The 19 films that contain germanium in the table come with their work function and density of states near the Fermi level. These are r2SCAN results from GPAW 26.7.0. Structure relaxation was done separately, with PBEsol.

<table>
<tr><th>crystal</th><th>crystal structure</th><th>film</th><th>work function (eV)</th><th>DOS within 0.2 eV of the Fermi level (states/eV per atom)</th></tr>
<tr><td>WMoSi2Ge2(110)</td><td>C2/m</td><td>12.0 Å</td><td>5.026</td><td>0.4</td></tr>
<tr><td>PdPtSiGe(010)</td><td>P2_1/m</td><td>3.6 Å</td><td>4.842</td><td>0.6</td></tr>
<tr><td>Ti2WSi3Ge3(100)</td><td>–</td><td>8 Å, Ge at the surface</td><td>4.837</td><td>0.5</td></tr>
<tr><td>Pt2SiGe(010)</td><td>P2_1/m</td><td>5.5 Å</td><td>4.814</td><td>0.4</td></tr>
<tr><td>RuGe2(111)</td><td>–</td><td>14 Å, Ge at the surface</td><td>4.722</td><td>0.6</td></tr>
<tr><td>TiGe2(010)</td><td>–</td><td>11 Å, Ge at the surface</td><td>4.666</td><td>0.5</td></tr>
<tr><td>Cu2GeTe3(010)</td><td>–</td><td>13 Å, Te at the surface</td><td>4.653</td><td>0.1</td></tr>
<tr><td>Ti2Ni2GeSn(110)</td><td>–</td><td>8 Å, Sn at the surface</td><td>4.617</td><td>0.5</td></tr>
<tr><td>WGe2(001)</td><td>I4/mmm</td><td>4.1 Å</td><td>4.590</td><td>1.1</td></tr>
<tr><td>WSiGe(010)</td><td>Pmmn</td><td>16.0 Å</td><td>4.578</td><td>0.4</td></tr>
<tr><td>RhGe(001)</td><td>P2_13</td><td>7.3 Å</td><td>4.572</td><td>0.6</td></tr>
<tr><td>CoPdGe2(100)</td><td>Pmn2_1</td><td>8.5 Å</td><td>4.571</td><td>0.6</td></tr>
<tr><td>TiPtGe2(100)</td><td>Pmn2_1</td><td>5.5 Å</td><td>4.535</td><td>0.5</td></tr>
<tr><td>HfGeTe(100)</td><td>P4/nmm</td><td>9.6 Å</td><td>4.465</td><td>0.3</td></tr>
<tr><td>TaGe2(0001)</td><td>P6_222</td><td>6.7 Å</td><td>4.345</td><td>0.6</td></tr>
<tr><td>ScTaGe4(110)</td><td>F222</td><td>8.8 Å</td><td>4.206</td><td>0.5</td></tr>
<tr><td>TiSiGe(100)</td><td>C2/m</td><td>6.9 Å</td><td>4.199</td><td>0.5</td></tr>
<tr><td>NaAlGe(100)</td><td>P4/nmm</td><td>10.4 Å</td><td>3.524</td><td>0.1</td></tr>
<tr><td>Sr5Si5Ge3Pb2(11-20)</td><td>–</td><td>11 Å, Pb at the surface</td><td>3.292</td><td>0.4</td></tr>
</table>

Sorting by work function does not bring any clear order into the density of states near the Fermi level.